The work function and mean nearest-neighbour distance of 11 films that contain silver were calculated with PBE in VASP, and the results are collected in the following table.

```
crystal          crystal structure                     film  work function (eV)  mean nearest-neighbour distance (Å)
Li2InAgO2(110)                   –   9 Å, Ag at the surface                 4.3                                 2.04
CoAgAs2(11-20)               P-3m1                    5.7 Å                 4.8                                 2.43
AlCoAg(11-20)                 P3m1                    4.2 Å                 4.2                                 2.48
AgAs2(001)                    Pnnm                    6.8 Å                 4.1                                 2.53
Zn3Ag2(10-10)                    –  12 Å, Ag at the surface                 4.7                                 2.66
TiAgPd2(100)                  Pmmn                    6.9 Å                 4.5                                 2.69
AgPt(11-20)                WC type                    8.4 Å                 4.6                                 2.71
LiAg2Au3(11-20)                  –   9 Å, Li at the surface                 3.8                                 2.82
Ti2Ag(0001)                      –  14 Å, Ag at the surface                 3.7                                 2.83
ScAg(110)                CsCl type                   12.2 Å                 3.6                                 2.91
CaAg(100)                     Cmcm                    6.2 Å                 3.3                                 3.01
```

The mean nearest-neighbour distance and the work function tend to move in opposite directions: where the mean nearest-neighbour distance is larger, the work function is usually smaller. Zn3Ag2(10-10) and Li2InAgO2(110) go against this tendency. Zn3Ag2(10-10) has the larger mean nearest-neighbour distance (2.66 Å against 2.04 Å), yet its work function is larger: 4.7 eV against 4.3 eV. The mean nearest-neighbour distance is largest for CaAg(100), at 3.01 Å, and smallest for Li2InAgO2(110), at 2.04 Å.